I calculated the band gaps of 9 crystals that contain molybdenum with PBE0@PBE in GPAW. The results are in the table. Before these calculations, the structures were relaxed with rev-vdW-DF2, a different method. The mean atomic mass is not an output of the calculations but is fixed by the formula.

```
crystal             mean atomic mass (u)  band gap (eV)
CdMoTeO6 (P-42_1m)                  48.0          5.184
Mo4Te7Se (Pm)                      113.0          1.704
WMoTe3S (Pmc2_1)                   115.8          1.661
WMoS4 (Cc)                          68.0          2.112
WMo3S8 (P-6m2)                      60.7          2.036
WMo3Se8 (P-6m2)                     92.0          1.954
WMoS4 (Pmma)                        68.0          2.045
WMoO6 (Amm2)                        47.0          2.410
WMoTe3Se (Pm)                      123.6          1.847
```

Of the crystals in the table, CdMoTeO6 has the largest band gap, 5.184 eV, and WMoTe3S the smallest band gap, 1.661 eV. On the whole, the band gap is smaller where the mean atomic mass is higher. Compare WMoS4 (Cc) with WMo3S8: mean atomic mass 68.0 u against 60.7 u, band gap 2.112 eV against 2.036 eV. The mean atomic mass of WMoS4 (Cc) is higher, and still its band gap is larger.